The table gives calculated values for 6 sheets that contain sulfur. It shows the density of states near the Fermi level and work function. We used LDA in GPAW 26.7.0 for all of them.

```json
[
  {"crystal": "NbS2", "form": "parallel, S over S", "DOS within 0.2 eV of the Fermi level (states/eV per atom)": 0.8, "work function (eV)": 6.3},
  {"crystal": "VWMoS6", "form": "single layer", "DOS within 0.2 eV of the Fermi level (states/eV per atom)": 0.5, "work function (eV)": 6.0},
  {"crystal": "MoS2", "form": "single layer", "DOS within 0.2 eV of the Fermi level (states/eV per atom)": 0.4, "work function (eV)": 5.9},
  {"crystal": "NbWMoS6", "form": "single layer", "DOS within 0.2 eV of the Fermi level (states/eV per atom)": 0.4, "work function (eV)": 6.1},
  {"crystal": "TaWMoS6", "form": "single layer", "DOS within 0.2 eV of the Fermi level (states/eV per atom)": 0.3, "work function (eV)": 6.0},
  {"crystal": "In2GeTe3S", "form": "single layer", "DOS within 0.2 eV of the Fermi level (states/eV per atom)": 0.3, "work function (eV)": 5.2}
]
```

In most cases, a larger work function goes with a higher density of states near the Fermi level. There may be exceptions. Compare NbWMoS6 with VWMoS6. The work function is larger for NbWMoS6 (6.1 eV) than for VWMoS6 (6.0 eV). But the density of states near the Fermi level of NbWMoS6 (0.4 states/eV per atom) is lower than that of VWMoS6 (0.5 states/eV per atom). Of all the crystals, NbS2 has the largest work function (6.3 eV). In2GeTe3S has the smallest work function (5.2 eV).